For 14 crystals that contain oxygen, we collect here the band gaps as calculated with r2SCAN+rVV10 using VASP. Before these calculations, all structures were relaxed with PBEsol. The mean atomic mass is not a calculated result but follows directly from the chemical formula.

| crystal | structure | mean atomic mass (u) | band gap (eV) |
|---|---|---|---|
| Nd2CuO4 | I4/mmm | 59.43 | 0.00 |
| SrCoCO2 | P4/mmm | 38.11 | 0.00 |
| HfTi2VO8 | P2/m | 37.76 | 0.36 |
| Mg3ZnSn2O8 | R-3m | 35.98 | 1.81 |
| BaCaSn2O6 | Amm2 | 51.08 | 1.88 |
| CsO | P-62m | 74.45 | 2.22 |
| Bi2O3 | R-3c | 93.19 | 2.36 |
| ZrSiPbO6 | P2 | 46.94 | 2.65 |
| Li2SnO3 | Cmc2_1 | 30.10 | 2.65 |
| Hf3TiO8 | Immm | 59.28 | 3.01 |
| ZrHfTiPb3O9 | P3m1 | 72.21 | 3.17 |
| LiScNbBiO6 | Pm | 44.98 | 3.36 |
| LaYTaNbO8 | C2 | 52.47 | 4.07 |
| MgHfO3 | C2/m | 50.16 | 4.89 |

Compare BaCaSn2O6 (mean atomic mass 51.08 u, band gap 1.88 eV) with MgHfO3 (mean atomic mass 50.16 u, band gap 4.89 eV): nearly equal in mean atomic mass, yet clearly apart in band gap. Knowing the mean atomic mass of a crystal here tells us little about its band gap.